The table lists the density and mean nearest-neighbour distance of 12 crystals of four elements, calculated with PBEsol in the unnamed plane-wave code. Unlike the other columns, the mean atomic mass is fixed by the formula and was not calculated.

```
crystal      structure  mean atomic mass (u)  density (g/cm³)  mean nearest-neighbour distance (Å)
AlIn2SbN2           Pm                  67.7            5.954                               2.1454
Ba4Ti2PtO10       Cmce                  58.8            6.684                               2.1053
Si2Ge2PbC5         R3m                  46.9            6.286                               1.9455
AlGa2Bi2N5       I-4m2                  65.4            7.589                               2.0362
LiLaGa5In       P4/mmm                  76.2            6.432                               2.9539
CdCu2SnTe4       I-42m                 108.6            6.121                               2.6166
La4BiSbS4       P4/mmm                 101.5            5.705                               2.9577
LuInSi2O7           C2                  41.6            5.639                               1.7313
HfMo2Si2N5         R3m                  49.7            8.888                               2.0088
SrCaGe2O6         Pmma                  36.9            5.714                               2.0320
Gd4BiSbO4         Pmmn                 102.4            8.542                               2.4908
Zr3WMo2N6         P3m1                  61.1            9.329                               2.2040
```

There is a broad tendency for the mean atomic mass and the mean nearest-neighbour distance to rise together, with some exceptions. Compare Si2Ge2PbC5 and SrCaGe2O6: the mean atomic mass is higher for Si2Ge2PbC5 (46.9 u as opposed to 36.9 u), yet the mean nearest-neighbour distance of Si2Ge2PbC5 is smaller, at 1.9455 Å against 2.0320 Å. Of the crystals listed, La4BiSbS4 has the largest mean nearest-neighbour distance (2.9577 Å) and LuInSi2O7 the smallest (1.7313 Å).